Calculated values only: maximum atomic spin moments of 10 crystals of space group R-3m, obtained with FLEUR at the WC level. Before these calculations, all structures had been relaxed using PBE. The column for mean atomic mass is taken from the formula of each crystal.

| crystal | max. spin moment of an atom (μB) | mean atomic mass (u) |
|---|---|---|
| PrY | 2.2 | 114.91 |
| FePd | 3.0 | 81.13 |
| VSe | 2.3 | 64.96 |
| NaNdS2 | 3.1 | 57.84 |
| FeNi | 2.5 | 57.27 |
| VS | 2.1 | 41.50 |
| Na2Ti3Cl8 | 1.5 | 36.40 |
| MgCu4O5 | 0.0 | 35.85 |
| VO | 2.0 | 33.47 |
| MgNiO2 | 1.6 | 28.75 |

The maximum atomic spin moment ranges from 0.0 μB for MgCu4O5 to 3.1 μB for NaNdS2. Sorting by maximum atomic spin moment puts the crystals roughly, but not strictly, in order of rising mean atomic mass. Not every pair fits. NaNdS2 has 3.1 μB for the maximum atomic spin moment and PrY has 2.2 μB, but the mean atomic mass of NaNdS2 (57.84 u) is lower than that of PrY (114.91 u). Splitting the table, the 3 crystals that contain oxygen give a mean maximum atomic spin moment of 1.2 μB, and the remaining ones 2.4 μB. Series with one element replaced by the next heavier one in its group: VO 2.0 μB, VS 2.1 μB, VSe 2.3 μB. The maximum atomic spin moment increases at each step.